### Calculated ionisation energy, band gap and electron affinity of films with (10-10) faces

This section reports the ionisation energy, band gap and electron affinity of 8 films with (10-10) faces. The values were calculated with the unnamed plane-wave code, using r2SCAN. The crystal structures used here had previously been relaxed with PBEsol.

```
crystal	crystal structure	film	ionisation energy (eV)	band gap (eV)	electron affinity (eV)
CsKRhF6(10-10)	–	10 Å, Cs at the surface	4.85	0.37	4.478
Ga4InN5(10-10)	–	14 Å, In at the surface	4.85	0.82	4.032
CdTe(10-10)	P3_121	5.2 Å	5.55	1.61	3.943
AlGa3In2N6(10-10)	P31m	14.8 Å	5.59	1.62	3.968
Cs5RbCl6(10-10)	P-3m1	12.6 Å	5.63	4.01	1.612
Mg3ZnO4(10-10)	–	12 Å, Zn at the surface	5.91	2.66	3.250
GaN(10-10)	wurtzite	5.5 Å	5.96	2.30	3.660
CrF3(10-10)	R-3c	4.3 Å	8.06	2.28	5.775
```

An inverse relation between band gap and electron affinity is observed: a larger band gap mostly goes with a smaller electron affinity. Compare CrF3(10-10) and Ga4InN5(10-10): the band gap is larger for CrF3(10-10) (2.28 eV against 0.82 eV), whereas the electron affinity of CrF3(10-10) is larger (5.775 eV against 4.032 eV). This does not follow the tendency. The smallest electron affinity was calculated for Cs5RbCl6(10-10), 1.612 eV, whereas CrF3(10-10) reaches the largest electron affinity in the set, 5.775 eV.